The table below lists the electron affinity and band gap of 16 films with (11-20) faces. All values were calculated with PBEsol using VASP 6.6.1.

| crystal | crystal structure | film | electron affinity (eV) | band gap (eV) |
|---|---|---|---|---|
| LiInTe2(11-20) | P3m1 | 11.3 Å | 4.4 | 0.93 |
| Zn2PI(11-20) | P3m1 | 6.1 Å | 3.5 | 2.08 |
| Si3Ge(11-20) | R3m | 11.6 Å, H-capped | 3.7 | 0.82 |
| In4AsP3(11-20) | – | 10 Å, As at the surface | 4.2 | 0.93 |
| Ga5SbAs4(11-20) | R3m | 8.1 Å | 4.0 | 0.80 |
| In2SbAs(11-20) | R3m | 4.4 Å | 3.7 | 1.25 |
| ZnCdHgS3(11-20) | P3m1 | 8.0 Å | 4.4 | 1.45 |
| Cd2PI(11-20) | P3m1 | 8.7 Å | 3.9 | 1.34 |
| Zn3Hg2SeS4(11-20) | – | 8 Å, Se at the surface | 4.3 | 1.48 |
| Mg2PCl(11-20) | P-6m2 | 11.2 Å | 3.5 | 1.49 |
| Mg4TeSeS2(11-20) | P3m1 | 6.3 Å | 3.2 | 2.57 |
| GaBN2(11-20) | R3m | 7.2 Å | 3.4 | 1.77 |
| WO3(11-20) | P6/mmm | 12.3 Å | 6.4 | 0.68 |
| Al2O3(11-20) | R3m | 9.1 Å | 3.4 | 3.32 |
| AlIn2P3(11-20) | P3m1 | 4.1 Å | 3.7 | 1.89 |
| GeSn4Te4Se(11-20) | R3m | 6.5 Å | 4.2 | 0.29 |

Of all entries, the band gap of Al2O3(11-20) is the largest, with 3.32 eV. The band gap of GeSn4Te4Se(11-20) is the smallest, with 0.29 eV. Crystals with a larger electron affinity tend to have a smaller band gap. An exception is provided by Zn3Hg2SeS4(11-20) and Si3Ge(11-20). The electron affinity is larger for Zn3Hg2SeS4(11-20), at 4.3 eV compared with 3.7 eV, yet the band gap of Zn3Hg2SeS4(11-20) is larger, at 1.48 eV compared with 0.82 eV.